**Crystals that contain carbon: effective electron mass and band gap**

For 6 crystals that contain carbon, the effective electron mass and band gap were calculated with AM05 using VASP 6.6.1, and the results are collected in the table below. Each structure had already been relaxed with r2SCAN, and these calculations were performed on the resulting geometries. The mean atomic mass is not a calculated result but follows directly from the chemical formula.

| crystal | mean atomic mass (u) | electron mass (mₑ) | band gap (eV) |
|---|---|---|---|
| SiCN2 (Pmn2_1) | 17.03 | 0.6 | 1.516 |
| Ca3MgC8 (Immm) | 20.05 | 0.5 | 1.809 |
| SnAs2H5CI3 (Amm2) | 55.53 | 0.5 | 0.722 |
| SiC (R3m) | 20.05 | 0.3 | 1.842 |
| Si8Ge7C (C2) | 46.57 | 0.3 | 0.313 |
| SnH5CI3N2 (Amm2) | 45.37 | 0.3 | 0.809 |

On balance, a larger band gap goes with a lower mean atomic mass in this set. SiC and SiCN2 illustrate an exception: the band gap of SiC (1.842 eV) is larger than that of SiCN2 (1.516 eV), but the mean atomic mass of SiC (20.05 u) is higher than that of SiCN2 (17.03 u). Of the crystals listed, SiC has the largest band gap, at 1.842 eV, and Si8Ge7C the smallest band gap, at 0.313 eV.

As a rule, AM05 underestimates band gaps relative to measurement.